I calculated the formation energy, mean nearest-neighbour distance and band gap of 10 crystals that contain lithium with r2SCAN in the unnamed code, and the results are in the table below.

```
crystal     structure  formation energy (eV/atom)  mean nearest-neighbour distance (Å)  band gap (eV)
LiYRhSb         F-43m                      −0.930                                2.867           0.86
LiYbRhSb        F-43m                      −0.763                                2.862           0.00
Li9BiSb2         Immm                      −0.695                                2.841           0.96
LiLuRhSb        F-43m                      −0.906                                2.828           0.77
Li2InSbSe4      I-4m2                      −0.820                                2.782           0.00
LiScRhSb        F-43m                      −0.948                                2.774           1.00
Li9Sb2As         Immm                      −0.748                                2.694           1.17
Li9SbAs2         Immm                      −0.765                                2.669           1.37
Li2TaNbO6          R3                      −2.870                                1.924           4.06
Li3AlGa2O6         Cm                      −2.235                                1.792           1.77
```

As a rule, a larger mean nearest-neighbour distance goes with a smaller band gap in this table, with some exceptions. LiYRhSb and Li2InSbSe4 go against this. The mean nearest-neighbour distance of LiYRhSb is larger (2.867 Å against 2.782 Å), but its band gap is larger than that of Li2InSbSe4 (0.86 eV against 0.00 eV).

Calculations of this kind don't show whether all of these crystals can be made, and some of them exist only on paper.